**Data set on crystals that contain aluminium, with volume per atom, density and formation energy**

This entry records volume per atom, density and formation energy of 13 crystals that contain aluminium. The values were calculated with r2SCAN, using VASP.

| crystal | volume per atom (Å³) | density (g/cm³) | formation energy (eV/atom) |
|---|---|---|---|
| GaAlSb2 (C2/m) | 23.18 | 6.093 | 0.077 |
| AlGaS3 (R3c) | 17.66 | 3.628 | -0.927 |
| Al2GaIn5Sb2N6 (Pm) | 17.16 | 6.202 | -0.388 |
| AlGa4P3N2 (R3m) | 16.34 | 4.337 | -0.445 |
| NbAl3Mo4 (P4/mmm) | 15.74 | 7.356 | -0.080 |
| ZrAlWC (P3m1) | 14.94 | 8.724 | -0.418 |
| AlIr (P2_13) | 14.02 | 12.985 | -0.889 |
| Al7Cu2Ru5 (P4/mmm) | 13.18 | 7.392 | -0.643 |
| Al2GaInN4 (P3m1) | 11.90 | 5.138 | -0.957 |
| ScAlInN3 (P-3m1) | 10.80 | 5.860 | -1.105 |
| Al2CuAgO4 (P-6m2) | 10.45 | 5.746 | -2.285 |
| SrHfAl2O6 (R32) | 10.16 | 6.803 | -3.343 |
| SrZrAl2O6 (P4/mmm) | 10.01 | 5.453 | -3.285 |

In most pairs of crystals, the one with the larger volume per atom also had the higher formation energy. The comparison of AlGaS3 with ZrAlWC ran the other way. With 17.66 Å³ against 14.94 Å³, AlGaS3 had the larger volume per atom, yet its formation energy of -0.927 eV/atom was lower than the -0.418 eV/atom of ZrAlWC. Averaged over the 3 crystals that contain oxygen, the volume per atom was 10.21 Å³. For the rest it was 15.49 Å³. The largest volume per atom was found for GaAlSb2, at 23.18 Å³. The smallest volume per atom was that of SrZrAl2O6, at 10.01 Å³.